# Table of mean nearest-neighbour distance, density and formation energy for crystals that contain nickel

For 17 crystals that contain nickel, we calculated the mean nearest-neighbour distance, density and formation energy with r2SCAN in VASP 6.6.1, and the results are listed in the table. Unlike the other columns, the mean atomic mass needs no calculation, since the formula alone fixes it.

```
crystal	structure	mean nearest-neighbour distance (Å)	density (g/cm³)	mean atomic mass (u)	formation energy (eV/atom)
HfNi4P2	P4_2/mnm	2.29	9.49	67.89	-0.81
Co2NiRuSi8	Pmmm	2.31	5.28	41.86	-0.38
NiSi	P2_13	2.33	6.47	43.39	-0.37
ZnNi2C	Heusler	2.34	8.17	48.69	0.86
NiPtSi2	Pmn2_1	2.35	9.46	77.49	-0.57
NiRuSi4	R-3m	2.35	5.41	45.35	-0.33
Ni4PtGe	P-6m2	2.40	11.53	83.75	-0.07
Ti4Ni3PtSi4	Pm	2.41	6.95	56.25	-0.92
Ni2SiGe3	Pn-3m	2.43	6.84	60.56	-0.15
Fe3Ni4Ir2	Fmm2	2.50	12.06	87.42	-0.04
ZnAl4Ni	I422	2.51	4.43	38.67	-0.21
Hf4Ni7Ge6	Im-3m	2.52	10.76	91.80	-0.59
Al4NiCuPt2	Cmmm	2.55	9.63	77.54	-0.74
Al4NiRhMo2	R-3m	2.55	6.92	57.68	-0.33
Al4NiCu	C2/m	2.60	4.68	38.36	-0.21
Ti3NiRh2	P-3m1	2.62	7.85	68.02	-0.64
RbIn6Ni4	P-6m2	2.69	7.74	91.74	-0.07
```

On the whole, mean atomic mass and density move in the same direction here. Crystals with a higher mean atomic mass mostly show a higher density. A counterexample is RbIn6Ni4, which has a higher mean atomic mass than HfNi4P2 (91.74 u against 67.89 u) and still a density that is lower (7.74 g/cm³ against 9.49 g/cm³). Why is RbIn6Ni4 less dense than HfNi4P2 when its atoms are heavier? Its atoms occupy more space (19.695 Å³ against 11.883 Å³ per atom). With density given by mean atomic mass over volume per atom, this difference in volume decides the comparison. The 3 crystals that contain germanium have a mean density of 9.71 g/cm³. For the others the mean is 7.47 g/cm³. The highest density in the table belongs to Fe3Ni4Ir2, at 12.06 g/cm³, and the lowest to ZnAl4Ni, at 4.43 g/cm³.